The following table gives density, mean nearest-neighbour distance and band gap for 9 crystals with the zinc-blende structure. The values were obtained with PBE+D3, as implemented in GPAW.

| crystal | density (g/cm³) | mean nearest-neighbour distance (Å) | band gap (eV) |
|---|---|---|---|
| HgSe | 7.899 | 2.6724 | 0.0 |
| GaN | 5.803 | 1.9816 | 1.5 |
| AlSb | 4.180 | 2.6772 | 1.2 |
| InP | 4.691 | 2.5591 | 0.6 |
| ZnSe | 5.296 | 2.4496 | 1.3 |
| HgTe | 7.779 | 2.8336 | 0.0 |
| BSb | 6.141 | 2.2664 | 0.7 |
| InSb | 5.587 | 2.8371 | 0.0 |
| GaSb | 5.424 | 2.6701 | 0.0 |

Among these crystals, the mean nearest-neighbour distance is largest for InSb, at 2.8371 Å, and smallest for GaN, at 1.9816 Å. As a tendency, the band gap is smaller for the crystals with a larger mean nearest-neighbour distance. The tendency fails for AlSb and InP. Although AlSb has the larger mean nearest-neighbour distance, 2.6772 Å against 2.5591 Å, its band gap of 1.2 eV is larger than the 0.6 eV of InP. The mean nearest-neighbour distance neither rises nor falls consistently down the group in the series BSb 2.2664 Å, AlSb 2.6772 Å, GaSb 2.6701 Å, InSb 2.8371 Å. The mean nearest-neighbour distance hardly distinguishes AlSb from GaSb, at 2.6772 Å and 2.6701 Å. The band gap, at 1.2 eV and 0.0 eV, does.

With PBE+D3, calculated band gaps tend to fall below the measured values.